# The band gap, density and volume per atom of crystals that contain barium

I used VASP 6.6.1 with r2SCAN to calculate the band gap, density and volume per atom for 17 crystals that contain barium. The table gives the values I obtained. I added the mean atomic mass for comparison. It is taken from the formula and is not an output of the calculations.

| crystal | mean atomic mass (u) | band gap (eV) | density (g/cm³) | volume per atom (Å³) |
|---|---|---|---|---|
| Ba3Sr5 (I4/mmm) | 106.26 | 0.00 | 2.9 | 60.5 |
| BaPH (R3m) | 56.44 | 1.08 | 3.8 | 24.8 |
| BaSO4 (Cmcm) | 38.90 | 6.37 | 3.8 | 16.9 |
| Ba8S7O (P-3m1) | 83.69 | 2.18 | 4.5 | 31.1 |
| Ba3PbS4 (Pm-3m) | 93.43 | 2.07 | 4.9 | 31.9 |
| Ba6AsPN2 (Fm-3m) | 95.79 | 0.23 | 5.1 | 31.4 |
| BaAgF6 (R-3m) | 44.90 | 0.00 | 5.1 | 14.7 |
| Ba4Y2ScInSe10 (Cm) | 93.15 | 1.89 | 5.2 | 29.9 |
| BaCaZrTiO6 (F-43m) | 41.25 | 2.89 | 5.2 | 13.2 |
| BaZrPI (R3m) | 96.61 | 0.00 | 5.4 | 29.5 |
| BaPd4O8 (R-3m) | 53.15 | 0.00 | 5.5 | 16.0 |
| BaSrZr2O6 (Amm2) | 50.34 | 3.79 | 5.7 | 14.6 |
| BaZrAl2O6 (R32) | 37.85 | 3.53 | 5.8 | 10.8 |
| Ba2FeMoO6 (Fm-3m) | 52.24 | 0.00 | 6.6 | 13.1 |
| Ba2Ti3PbO9 (P-3m1) | 51.30 | 2.19 | 6.8 | 12.6 |
| BaSrHfSnO6 (R-3m) | 61.81 | 3.80 | 7.3 | 14.0 |
| Ba2TaRuO6 (P4/mmm) | 65.27 | 0.00 | 8.1 | 13.4 |

In general I found that a higher density goes together with a smaller volume per atom, but not in every case. I noticed at least one case that does not fit. With 5.1 g/cm³, the density of Ba6AsPN2 is higher than the 3.8 g/cm³ of BaPH, but the volume per atom of Ba6AsPN2 is larger, at 31.4 Å³ against 24.8 Å³.

The higher density of Ba6AsPN2 compared with BaPH comes from its heavier atoms, 95.79 u on average against 56.44 u. This more than makes up for its larger volume per atom, since density is mean atomic mass over volume per atom. I found the highest density for Ba2TaRuO6, at 8.1 g/cm³, while the lowest belongs to Ba3Sr5, at 2.9 g/cm³. If I only take the 10 crystals that contain oxygen, the mean density is 5.9 g/cm³. The other crystals give a mean of 4.6 g/cm³. Calculations of this kind say nothing about whether all of these crystals can be made, and a few of them have only been described on paper.